**Point defects in crystals that contain nitrogen and their calculated distance to the site's neighbours and substitution energy**

We computed the distance to the site's neighbours and substitution energy of 7 point defects in crystals that contain nitrogen with HSE06 in VASP. The values are listed below.

```json
[
  {"crystal": "Mg3BN3", "crystal structure": "P6_3/mmc", "defect": "Se-doped, cell of 56 atoms", "mean distance to neighbours (Å)": 2.4296, "substitution energy (eV)": 1.81},
  {"crystal": "Hf3N4", "crystal structure": "I-43d", "defect": "Y-doped, cell of 28 atoms", "mean distance to neighbours (Å)": 2.3933, "substitution energy (eV)": 2.34},
  {"crystal": "Al6C3N2", "crystal structure": "R-3m", "defect": "P-doped, cell of 44 atoms", "mean distance to neighbours (Å)": 2.1867, "substitution energy (eV)": 1.47},
  {"crystal": "PtN2", "crystal structure": "Pa-3", "defect": "Au-doped, cell of 24 atoms", "mean distance to neighbours (Å)": 2.1416, "substitution energy (eV)": 3.91},
  {"crystal": "SiN2", "crystal structure": "Pa-3", "defect": "Ge-doped, cell of 24 atoms", "mean distance to neighbours (Å)": 1.9598, "substitution energy (eV)": 2.74},
  {"crystal": "BN", "crystal structure": "zinc blende", "defect": "Ga-doped, cell of 54 atoms", "mean distance to neighbours (Å)": 1.7789, "substitution energy (eV)": 5.08},
  {"crystal": "Si2SnN4", "crystal structure": "Cc", "defect": "O-doped, cell of 28 atoms", "mean distance to neighbours (Å)": 1.7054, "substitution energy (eV)": -1.02}
]
```

The distance to the site's neighbours is largest for Se-doped Mg3BN3 (2.4296 Å) and smallest for O-doped Si2SnN4 (1.7054 Å). In this table, the substitution energy and the distance to the site's neighbours show no clear relation to each other. The defects are neutral, and their energies refer to atoms exchanged with the pure elements.